### Computed minimum direct gaps of crystals that contain hafnium

The minimum direct gaps of 16 crystals that contain hafnium, calculated at the PBE level with GPAW, are listed in the table. The geometries used here were obtained from an earlier relaxation with r2SCAN. Mean atomic masses were obtained from the formulae rather than from the calculations.

```
crystal        structure  minimum direct gap (eV)  mean atomic mass (u)
Sr2ZrHfO6         P4/mmm                      3.8                  54.1
ZrHf2O6            P-3m1                      3.7                  60.5
Ba2ZrHfO6         P4/mmm                      3.4                  64.0
Hf4SiGeSn2O16      P-4m2                      3.4                  54.5
ZrHfSnO6            P3m1                      3.1                  53.8
ZrHfTiPb3O9         P3m1                      2.8                  72.2
HfTiPb2O6           Amm2                      2.7                  73.7
BaSrHfTiO6         F-43m                      2.5                  54.7
ZrHfTi2O8           C222                      2.1                  41.1
Sr3HfTi2O9        P4/mmm                      2.1                  45.4
ZrHfTiO6            P3m1                      2.0                  46.0
Hf3N4              I-43d                      1.9                  84.5
HfTi2SiO8             Pm                      1.8                  35.9
HfSiSn2O8           Pmmm                      1.7                  47.7
HfSiC2               R3m                      1.3                  57.6
HfWO5               Pmm2                      0.3                  63.2
```

The mean atomic masses are not ordered in any evident manner by the minimum direct gaps.